### Densities of states near the Fermi level for a set of crystals that contain zirconium

This table holds calculated values for 9 crystals that contain zirconium. It gives their densities of states near the Fermi level. PBEsol in SIESTA 5.4.2 was used. The geometries used here were relaxed with another method, LDA. The column for mean atomic mass follows directly from each formula.

| crystal | structure | mean atomic mass (u) | DOS within 0.2 eV of the Fermi level (states/eV per atom) |
|---|---|---|---|
| BaZrGe2 | Pmn2_1 | 93 | 0.588 |
| ZrTi3Si4 | Pmmm | 43 | 0.551 |
| ZrVSiGe | Pmm2 | 61 | 0.540 |
| ZrNbSiGe | Pmm2 | 71 | 0.473 |
| ZrHfSiGe | Pmm2 | 93 | 0.379 |
| ZrTiSi3Ge | C2 | 49 | 0.342 |
| Zr2Si3Sn2C3 | R3m | 54 | 0.286 |
| ZrHf2CN2 | Imm2 | 81 | 0.258 |
| ZrHfN2 | P-6m2 | 74 | 0.248 |

- The density of states near the Fermi level ranges from 0.248 states/eV per atom for ZrHfN2 to 0.588 states/eV per atom for BaZrGe2.
- Knowing the mean atomic mass does not help to predict the density of states near the Fermi level in this set.
- Split the table into the 3 crystals that contain hafnium and the rest. The mean density of states near the Fermi level is 0.295 states/eV per atom for the first group and 0.463 states/eV per atom for the second.